Listed are 6 films with (001) faces with their band gap, electron affinity and mean nearest-neighbour distance, as calculated with r2SCAN in VASP 6.6.1.

```
crystal      crystal structure    film  band gap (eV)  electron affinity (eV)  mean nearest-neighbour distance (Å)
CaI2(001)                 Pnnm   4.5 Å           4.70                   2.354                                 3.04
CdCl2(001)                Pnnm   3.9 Å           4.03                   4.203                                 2.53
SnO2(001)             P4_2/mnm   4.8 Å           0.93                   5.551                                 1.97
AgReO4(001)             I4_1/a   8.7 Å           2.21                   5.165                                 1.87
BaWO4(001)              I4_1/a  12.5 Å           5.00                   2.208                                 1.95
KSbS2(001)                C2/c   8.8 Å           1.61                   3.157                                 2.61
```

The largest electron affinity is found for SnO2(001) and the smallest electron affinity for BaWO4(001), at 5.551 eV and 2.208 eV. Crystals with a larger band gap mostly have a smaller electron affinity. One exception is CdCl2(001) compared with KSbS2(001): its band gap is larger (4.03 eV against 1.61 eV), but its electron affinity is larger (4.203 eV against 3.157 eV).